We calculated the Young's modulus, bulk modulus and volume per atom of 11 crystals that contain palladium. The method was SevenNet-l3i5. The calculations ran in SevenNet.

| crystal | structure | Young's modulus (GPa) | bulk modulus (GPa) | volume per atom (Å³) |
|---|---|---|---|---|
| La9Pd2Pt4 | P1 | 16.72 | 49.6 | 28.2 |
| CuPd5Sn6 | P-3m1 | 39.97 | 90.3 | 20.5 |
| Al7Pd3 | Im-3m | 68.22 | 120.8 | 17.1 |
| PdPt3Si2Ge2 | Pm | 78.32 | 141.3 | 16.2 |
| Pd3IrSi4 | Pm | 104.56 | 156.5 | 15.1 |
| VNi2Pd3SiGe2 | Pm | 110.87 | 175.2 | 13.9 |
| Ni3Pd2PtSi2 | Pm | 132.97 | 180.3 | 13.0 |
| Ni4Pd | C2/m | 162.33 | 190.5 | 11.9 |
| FeCoNiPd | P2/m | 177.73 | 194.1 | 12.3 |
| Ni2Pd | P-6m2 | 165.11 | 194.7 | 12.5 |
| AuPd2Pt12 | C2/m | 158.42 | 231.0 | 15.8 |

The largest volume per atom in the table belongs to La9Pd2Pt4, at 28.2 Å³. The smallest belongs to Ni4Pd, at 11.9 Å³. As a rule, a larger volume per atom goes with a lower Young's modulus in this table. An exception is AuPd2Pt12. Its volume per atom of 15.8 Å³ is larger than the 13.9 Å³ of VNi2Pd3SiGe2. Its Young's modulus of 158.42 GPa is higher than the 110.87 GPa of VNi2Pd3SiGe2. Averaged over the 5 crystals that contain nickel, the volume per atom is 12.7 Å³. Averaged over the others, it is 18.8 Å³.